We calculated the lattice parameter c and mean nearest-neighbour distance of 16 crystals of the CdI2 type with r2SCAN+rVV10, using VASP 6.6.1, and collected the results in the table below.

```
crystal,c (Å),mean nearest-neighbour distance (Å)
PbI2,7.06,3.2402
BaSn2,5.56,3.1238
PbBr2,6.29,3.0445
MgI2,6.89,2.9213
ZrTe2,6.74,2.9075
TiTe2,6.61,2.7683
PtTe2,5.30,2.7046
RhTe2,5.43,2.6509
TaSe2,6.32,2.5964
CoBr2,6.10,2.5791
TiSe2,6.08,2.5518
PtSe2,5.28,2.5176
MoS2,5.97,2.4175
WS2,6.05,2.4158
PtS2,5.12,2.3904
PtO2,4.01,2.0353
```

Looking at the mean nearest-neighbour distance, PbI2 comes out on top with 3.2402 Å, and PtO2 comes last with 2.0353 Å. Broadly speaking, the crystals whose mean nearest-neighbour distance is larger are also the ones whose lattice parameter c is larger. The trend does not hold for BaSn2 and TaSe2. The mean nearest-neighbour distance is 3.1238 Å for BaSn2 and 2.5964 Å for TaSe2, while the lattice parameter c is 5.56 Å for BaSn2, which is smaller than the 6.32 Å of TaSe2. PtTe2 is another exception: its mean nearest-neighbour distance is larger than that of TiSe2 (2.7046 Å against 2.5518 Å), yet its lattice parameter c is smaller (5.30 Å against 6.08 Å).